# Minimum direct gap and volume per atom for a set of crystals that contain yttrium

The table lists the minimum direct gap and volume per atom of 12 crystals that contain yttrium, calculated with PBE in VASP 6.6.1.

| crystal | structure | minimum direct gap (eV) | volume per atom (Å³) |
|---|---|---|---|
| YAl3N4 | R-3m | 1.32 | 10.0 |
| YGa4N5 | R-3m | 0.69 | 10.8 |
| YScGa2N4 | R3m | 1.16 | 11.5 |
| Y2Si3N4O3 | P-42_1m | 3.46 | 12.0 |
| Y3Sc2Al2N7 | R3m | 0.94 | 12.0 |
| Y3AlN4 | R-3m | 1.21 | 13.2 |
| YGa4InN6 | Cm | 1.37 | 13.3 |
| Y2ScBN4 | Pmm2 | 0.29 | 14.0 |
| LuYO3 | R32 | 4.30 | 14.4 |
| YBi2BrO4 | P4/mmm | 1.74 | 17.9 |
| Y2InBN4 | Cm | 0.24 | 18.4 |
| RbYS2 | R-3m | 2.98 | 27.7 |

Comparing the minimum direct gap with the volume per atom, no clear pattern appears in these data. The 3 crystals that contain oxygen have a mean minimum direct gap of 3.17 eV. For the others, the mean is 1.13 eV. PBE usually gives volumes slightly larger than measured, and so densities slightly too low. The calculations say nothing about whether all of these crystals can be made. Some of them have so far only been described on paper.